Results for crystals of space group P31m that contain oxygen: lattice parameter c and band gap

The table below lists 7 crystals of space group P31m that contain oxygen with their lattice parameter c and band gap. All values were calculated with PBEsol in Quantum ESPRESSO 7.5.

```
crystal	c (Å)	band gap (eV)
Cd5SnO6	5.771	0.000
Cd5CuO6	5.579	0.000
MgCd5O6	5.598	0.154
Na6S5O	5.216	0.864
MgZn5O6	5.202	1.130
MgZn2O3	5.170	1.464
Mg5ZnO6	5.088	2.936
```

The lattice parameter c is largest for Cd5SnO6 (5.771 Å) and smallest for Mg5ZnO6 (5.088 Å). The lattice parameter c and the band gap tend to move in opposite directions: where the lattice parameter c is larger, the band gap is usually smaller.

MgCd5O6 and Cd5CuO6 go against this tendency. With a lattice parameter c of 5.598 Å, MgCd5O6 is above Cd5CuO6 (5.579 Å), while the band gap of MgCd5O6, 0.154 eV, is larger than that of Cd5CuO6, 0.000 eV. The 3 crystals that contain cadmium have a mean lattice parameter c of 5.649 Å, while the others average 5.169 Å.